### Crystals that contain magnesium: mean nearest-neighbour distance, formation energy, band gap and density of states near the Fermi level

Here we compare 15 crystals that contain magnesium. For each, the table gives the mean nearest-neighbour distance, formation energy, band gap and density of states near the Fermi level. These were calculated with PBEsol, using VASP.

```
crystal	mean nearest-neighbour distance (Å)	formation energy (eV/atom)	band gap (eV)	DOS within 0.2 eV of the Fermi level (states/eV per atom)
MgTi2Ga (I-4m2)	2.77	-0.0963	0.000	1.22
Mg2ZnAs2 (I4/mmm)	2.47	-0.2499	0.000	0.19
MgCuO2 (I4_1/amd)	2.01	-1.6621	0.000	0.39
Mg3Au (P6_3/mmc)	2.73	-0.4044	0.000	0.29
Mg2MnFeO6 (P4/mmm)	1.98	-1.6493	0.000	0.34
MgNiCu (P3m1)	2.54	0.1227	0.000	0.62
Mg3Sn (P6_3/mmc)	3.13	-0.1427	0.000	0.45
MgCuSe2 (P-6m2)	2.51	-0.5512	0.000	0.44
MgCuO2 (Cmme)	2.01	-1.7085	0.000	0.26
MgZnCu2O4 (Pm)	1.93	-1.2358	0.000	0.77
MgSb2 (P2_1/m)	2.93	-0.0962	0.000	0.33
Mg7Sn (P-6m2)	3.12	-0.0598	0.000	0.46
Y3MgN (Pm-3m)	2.61	-0.8017	0.000	1.06
Sr2MgPdO4 (P4/mmm)	2.08	-1.7806	0.000	0.43
NaMg4Sc (F-43m)	3.13	0.1286	0.000	0.87
```

Crystals with a larger mean nearest-neighbour distance mostly have a higher formation energy as well. This is a tendency, not a strict rule. Mg3Sn and MgNiCu do not fit the tendency. Mg3Sn has a larger mean nearest-neighbour distance (3.13 Å, against 2.54 Å for MgNiCu). Its formation energy is lower all the same (-0.1427 eV/atom, against 0.1227 eV/atom). Sr2MgPdO4 and MgZnCu2O4 give another counterexample. Here Sr2MgPdO4 has a larger mean nearest-neighbour distance than MgZnCu2O4, at 2.08 Å versus 1.93 Å. But the formation energy of Sr2MgPdO4 is lower, at -1.7806 eV/atom versus -1.2358 eV/atom.